Crystals that contain scandium: calculated formation energy, effective electron mass and minimum direct gap

The table lists the formation energy, effective electron mass and minimum direct gap of 12 crystals that contain scandium, calculated with PBE in CP2K 2026.2. The column for mean atomic mass is derived from the formula and does not depend on the calculations.

```
crystal             formation energy (eV/atom)  electron mass (mₑ)  minimum direct gap (eV)  mean atomic mass (u)
Sc2SnPbO6 (Pmn2_1)                      −2.334                 3.3                     2.02                 51.18
LuScO3 (R32)                            −3.509                 3.0                     4.37                 53.58
ScAlO3 (R-3)                            −3.226                 2.7                     4.48                 23.99
LuScO3 (C2/m)                           −3.449                 1.2                     3.76                 53.58
Sc2TaNbO8 (Immm)                        −3.113                 1.0                     2.20                 40.98
ScTaO4 (I4_1md)                         −3.225                 0.9                     3.37                 48.32
LaSc2BiO6 (P4/mmm)                      −2.651                 0.8                     1.77                 53.38
Sc2Al2InN5 (R-3m)                       −1.147                 0.4                     1.73                 32.87
YSc3InN5 (Cm)                           −1.444                 0.4                     1.29                 40.86
ScGa3O6 (Cm)                            −2.229                 0.3                     2.40                 35.01
Y3Sc2InN6 (P2/m)                        −1.458                 0.3                     0.59                 46.29
YSc2GaN4 (P2/m)                         −1.348                 0.2                     0.55                 38.07
```

The smallest effective electron mass in the table is that of YSc2GaN4 (0.2 mₑ), and the largest effective electron mass is that of Sc2SnPbO6 (3.3 mₑ). In most cases, the formation energy is lower where the effective electron mass is larger.

Sc2SnPbO6 and LuScO3 (C2/m) depart from this tendency. Sc2SnPbO6 has the larger effective electron mass (3.3 mₑ against 1.2 mₑ), yet its formation energy (−2.334 eV/atom) is higher than that of LuScO3 (C2/m) (−3.449 eV/atom). A similar departure occurs for Sc2Al2InN5 and ScGa3O6. Although Sc2Al2InN5 has the larger effective electron mass (0.4 mₑ, compared with 0.3 mₑ for ScGa3O6), the formation energy of Sc2Al2InN5 is higher, at −1.147 eV/atom against −2.229 eV/atom. Separating the 8 crystals that contain oxygen from the others gives mean effective electron mass values of 1.6 mₑ and 0.3 mₑ, respectively.

Calculations of this kind do not establish whether all of these crystals can be made, and some of them exist only on paper.